## Effective hole mass and minimum direct gap for a set of crystals that contain tin

Calculations with r2SCAN in GPAW were carried out for 6 crystals that contain tin, and the resulting effective hole mass and minimum direct gap are collected in the table. The crystal structures had been relaxed beforehand with PBEsol, a different method from the one used here.

```
crystal,structure,hole mass (mₑ),minimum direct gap (eV)
SiGe2Sn,I-42d,0.1,0.779
TiSnO3,P4mm,0.5,2.371
ZrSnC2,P-4m2,0.5,1.048
ZrSnPb2O6,P4mm,0.7,3.071
SnF2,P2_12_12_1,1.5,4.145
Na2MoSnO6,R-3,3.1,2.775
```

Minimum direct gap and effective hole mass follow each other loosely: the crystals with a larger minimum direct gap are mostly those with a larger effective hole mass. Exceptions exist, such as ZrSnPb2O6 compared with Na2MoSnO6. The minimum direct gap of ZrSnPb2O6 (3.071 eV) is larger than that of Na2MoSnO6 (2.775 eV), but its effective hole mass (0.7 mₑ) is smaller than 3.1 mₑ. The smallest minimum direct gap is obtained for SiGe2Sn (0.779 eV) and the largest minimum direct gap for SnF2 (4.145 eV).